The table lists surface energy and mean nearest-neighbour distance for 15 films with (111) faces. All values were calculated with CHGNet 0.3.0 in the chgnet package.

| crystal | crystal structure | film | surface energy (J/m²) | mean nearest-neighbour distance (Å) |
|---|---|---|---|---|
| K2S(111) | antifluorite | 12.9 Å | 0.10 | 3.243 |
| Tb3Al(111) | Cu3Au type | 5.5 Å | 0.56 | 3.167 |
| Cs2PtI6(111) | Fm-3m | 6.5 Å | 0.02 | 3.007 |
| Au(111) | fcc | 12.0 Å | 0.36 | 2.894 |
| MgAg3(111) | Cu3Au type | 4.8 Å | 0.37 | 2.865 |
| Pd3Sn(111) | Cu3Au type | 11.5 Å | 0.64 | 2.804 |
| ScPt3(111) | Cu3Au type | 6.9 Å | 0.96 | 2.788 |
| Ir(111) | fcc | 6.6 Å | 1.67 | 2.694 |
| W(111) | bcc | 10.1 Å | 2.97 | 2.651 |
| FePd3(111) | Cu3Au type | 11.0 Å | 0.85 | 2.650 |
| Ru(111) | fcc | 10.9 Å | 1.64 | 2.627 |
| Mo(111) | bcc | 7.3 Å | 2.42 | 2.586 |
| Ni(111) | fcc | 12.0 Å | 1.72 | 2.466 |
| Co(111) | fcc | 4.0 Å | 1.37 | 2.397 |
| Fe(111) | bcc | 9.8 Å | 1.72 | 2.390 |

Where the surface energy is higher, the mean nearest-neighbour distance is mostly smaller. W(111) and Co(111) break the trend. The surface energy is higher for W(111) (2.97 J/m²) than for Co(111) (1.37 J/m²). The mean nearest-neighbour distance is larger for W(111) (2.651 Å) than for Co(111) (2.397 Å).